**Table of mean nearest-neighbour distance, elastic constant C44 and bulk modulus for crystals of space group P4/mmm**

For 14 crystals of space group P4/mmm, the mean nearest-neighbour distance, elastic constant C44 and bulk modulus were calculated with PET-OMat-S. The calculations were run in UPET, and the results are collected in the table.

```
crystal     mean nearest-neighbour distance (Å)  C44 (GPa)  bulk modulus (GPa)
TaNbRh6                                  2.7516      179.9               246.3
TaCrC2                                   2.1644      122.5               244.4
TiFe2Mo                                  2.5339      105.0               196.4
GaInCo6N2                                2.0459       71.9               187.0
Ti2PN                                    2.3314       64.5               181.8
Lu3InN4                                  2.3468      119.0               162.8
LaAl7N8                                  1.9619       29.1               154.4
Ti2AuPt                                  2.7981       89.8               154.1
K2NbSbO6                                 2.1849       91.5               153.3
Al5AgWMo                                 2.7452       85.9               143.8
Al3Co2Ag                                 2.5261       71.8               129.5
CuAg2Rh                                  2.7431       63.9               129.5
SnPbTe2                                  3.2485        9.9                37.9
Mg4PbAs2P2                               2.6597        4.1                37.7
```

In general, the elastic constant C44 is higher where the bulk modulus is higher. Ti2PN and K2NbSbO6 go against this. Although the bulk modulus of Ti2PN (181.8 GPa) is higher than that of K2NbSbO6 (153.3 GPa), a lower elastic constant C44 is obtained for Ti2PN: 64.5 GPa against 91.5 GPa. Likewise, LaAl7N8 is found to have a higher bulk modulus than Al5AgWMo (154.4 GPa and 143.8 GPa, respectively), yet an elastic constant C44 that is lower (29.1 GPa and 85.9 GPa). The highest bulk modulus in the table is found for TaNbRh6 (246.3 GPa), the lowest for Mg4PbAs2P2 (37.7 GPa).